For 17 crystals that contain zinc, the table gives the Poisson's ratio, longitudinal speed of sound and Debye temperature as calculated with PET-OMAD-S in UPET.

```
crystal      structure  Poisson's ratio  longitudinal speed of sound (km/s)  elastic Debye temperature (K)
ZnCd2Se3         I-4m2            0.346                               3.773                            206
ZnCd6S7             Cm            0.362                               4.240                            229
ZnCd3Se4            Pm            0.358                               3.674                            194
Zn3CdTe3Se         R3m            0.315                               3.671                            209
Zn3CdTeS3         P3m1            0.326                               4.393                            263
HfZnCu2Se4         I-4            0.391                               3.740                            189
ZnB12C2           R-3m            0.134                              12.000                           1289
ZnCuAgSiS4         I-4            0.344                               5.208                            320
Li4MgZn3As4      P-43m            0.208                               4.955                            381
ZnHg3Se4          P3m1            0.364                               3.110                            160
Mg2ZnGe3S6        P2/m            0.259                               5.779                            416
Y2ZnCu         Heusler            0.296                               4.240                            275
Zn4Te3O          P-43m            0.303                               4.100                            255
ZnHgS2          P6_3mc            0.343                               3.931                            229
MgZnBeTe3         P3m1            0.309                               3.861                            223
Zn4CdSe4S          R3m            0.320                               4.252                            257
Mg3ZnO4           Cmmm            0.241                               8.415                            767
```

Where the longitudinal speed of sound is higher, the Debye temperature is mostly higher too. An exception is HfZnCu2Se4: its longitudinal speed of sound is higher than that of Zn3CdTe3Se (3.740 km/s against 3.671 km/s), yet its Debye temperature is lower (189 K against 209 K). Of the crystals listed, ZnB12C2 has the highest Debye temperature, at 1289 K, and ZnHg3Se4 the lowest Debye temperature, at 160 K.